### Calculation record: density and mean nearest-neighbour distance of crystals that contain hafnium

The following table holds the density and mean nearest-neighbour distance of 7 crystals that contain hafnium. The values come from calculations in SevenNet 0.13.0 with SevenNet-l3i5+D3(BJ). The mean atomic mass follows from the chemical formula and is not a result of the calculations.

| crystal | density (g/cm³) | mean nearest-neighbour distance (Å) | mean atomic mass (u) |
|---|---|---|---|
| Zr2HfTiO8 (P-1) | 6.0 | 2.0238 | 45 |
| HfTiO4 (I4_1/amd) | 6.6 | 1.8543 | 48 |
| Y4Hf3TiO14 (R-3m) | 6.9 | 2.0845 | 53 |
| ZrHfS4 (P2/m) | 5.0 | 2.5430 | 66 |
| ZrHfS4 (Pmmn) | 5.4 | 2.5546 | 66 |
| SrHfS3 (P4mm) | 5.0 | 2.5744 | 72 |
| HfSe2 (Pca2_1) | 8.5 | 2.6324 | 112 |

Ordering the crystals by mean atomic mass shows that the mean nearest-neighbour distance is generally larger where the mean atomic mass is higher. HfTiO4 and Zr2HfTiO8 depart from this tendency. The mean atomic mass of HfTiO4 is higher (48 u against 45 u), but its mean nearest-neighbour distance is smaller (1.8543 Å against 2.0238 Å). In the table, the mean nearest-neighbour distance of HfSe2 (2.6324 Å) is the largest, and that of HfTiO4 (1.8543 Å) the smallest.